### Calculated mean nearest-neighbour distance, formation energy and density for crystals of space group Immm that contain oxygen

For 12 crystals of space group Immm that contain oxygen, the table reports the mean nearest-neighbour distance, formation energy and density, computed at the SevenNet-l3i5 level in SevenNet 0.13.0. The column of mean atomic mass is computed from composition, not from the calculations.

```
crystal	mean atomic mass (u)	mean nearest-neighbour distance (Å)	formation energy (eV/atom)	density (g/cm³)
Hf2SiGeO8	48.8	1.8813	-2.72	7.530
ZrHf2Si4SnO16	39.0	1.8596	-2.65	6.229
TiSi3O8	21.7	1.7939	-2.65	4.175
Ti2SiGeO8	27.0	1.8585	-2.54	4.589
Zr2GeSnO8	41.8	2.0010	-2.42	5.663
Sc3Ti2N3O4	28.1	1.9739	-2.22	4.116
Sc3Hf2N3O4	49.8	2.0532	-2.20	6.283
Sc3Zr2N3O4	35.3	2.0712	-2.04	4.308
HfGe3O8	43.7	1.9278	-2.03	6.890
Ba2CuO3	64.4	2.2252	-1.96	6.078
Mg2CuO3	26.7	2.1047	-1.91	4.591
Ge3SnO8	38.7	1.9222	-1.58	6.142
```

Across the table, the mean nearest-neighbour distance mostly rises with the formation energy, though not in every case. Ge3SnO8 and Sc3Hf2N3O4 run against the tendency: with a formation energy of -1.58 eV/atom against -2.20 eV/atom, Ge3SnO8 has the higher formation energy, whereas its mean nearest-neighbour distance, 1.9222 Å against 2.0532 Å, is smaller. Along the series Sc3Ti2N3O4 1.9739 Å, Sc3Zr2N3O4 2.0712 Å, Sc3Hf2N3O4 2.0532 Å, in which one element is replaced by the next one down its group, the mean nearest-neighbour distance does not change monotonically. Of the crystals listed, Ba2CuO3 has the largest mean nearest-neighbour distance (2.2252 Å) and TiSi3O8 the smallest (1.7939 Å).